This table contains 14 iridium vacancies in crystals that contain iridium and their density of states near the Fermi level, maximum shift of a host atom and defect formation energy, each calculated with r2SCAN in VASP 6.6.1.

| crystal | crystal structure | defect | DOS within 0.4 eV of the Fermi level (states/eV per atom) | max. shift of a host atom (Å) | defect formation energy (eV) |
|---|---|---|---|---|---|
| PtIr7 | Cmmm | Ir vacancy (site 3 of 4), cell of 31 atoms | 1.00 | 0.05 | 1.6 |
| Ir | fcc | Ir vacancy, cell of 26 atoms | 0.98 | 0.03 | 2.2 |
| SrIr2 | cubic Laves | Ir vacancy, cell of 23 atoms | 0.84 | 0.16 | 0.6 |
| VIr3 | I4/mmm | Ir vacancy (site 1 of 2), cell of 31 atoms | 0.81 | 0.06 | 3.0 |
| ScIr2 | cubic Laves | Ir vacancy, cell of 23 atoms | 0.75 | 0.04 | 2.1 |
| IrRe3 | I4/mmm | Ir vacancy, cell of 31 atoms | 0.73 | 0.07 | 3.2 |
| Ir3W | P6_3/mmc | Ir vacancy, cell of 23 atoms | 0.54 | 0.08 | 2.5 |
| IrRuO4 | P-42_1m | Ir vacancy, cell of 23 atoms | 0.54 | 0.23 | 3.4 |
| IrO2 | rutile | Ir vacancy, cell of 23 atoms | 0.53 | 0.14 | 1.1 |
| Ta2NbIr | Heusler | Ir vacancy, cell of 31 atoms | 0.52 | 0.05 | 5.2 |
| TaIr3 | Cu3Au type | Ir vacancy, cell of 31 atoms | 0.44 | 0.07 | 3.4 |
| TiIr2WO8 | Cmm2 | Ir vacancy (site 2 of 2), cell of 23 atoms | 0.38 | 0.31 | 0.8 |
| Al3Cu3Ir2 | P3m1 | Ir vacancy (next to 6 Al and 5 Cu), cell of 31 atoms | 0.35 | 0.33 | 2.0 |
| LaIrSi3 | I4mm | Ir vacancy, cell of 24 atoms | 0.32 | 0.25 | 4.0 |

The maximum shift of a host atom ranges from 0.03 Å for the Ir vacancy in Ir to 0.33 Å for the Ir vacancy in Al3Cu3Ir2. In most cases, a larger maximum shift of a host atom goes with a lower density of states near the Fermi level. The tendency does not hold for the Ir vacancy in SrIr2 and the Ir vacancy in Ta2NbIr. The maximum shift of a host atom of the Ir vacancy in SrIr2 is larger, 0.16 Å against 0.05 Å, but its density of states near the Fermi level, 0.84 states/eV per atom, is higher than that of the Ir vacancy in Ta2NbIr, 0.52 states/eV per atom. For the 3 crystals that contain oxygen, the mean maximum shift of a host atom is 0.23 Å. For the remaining crystals it is 0.11 Å. All defects are neutral, and their energies refer to atoms exchanged with the pure elements.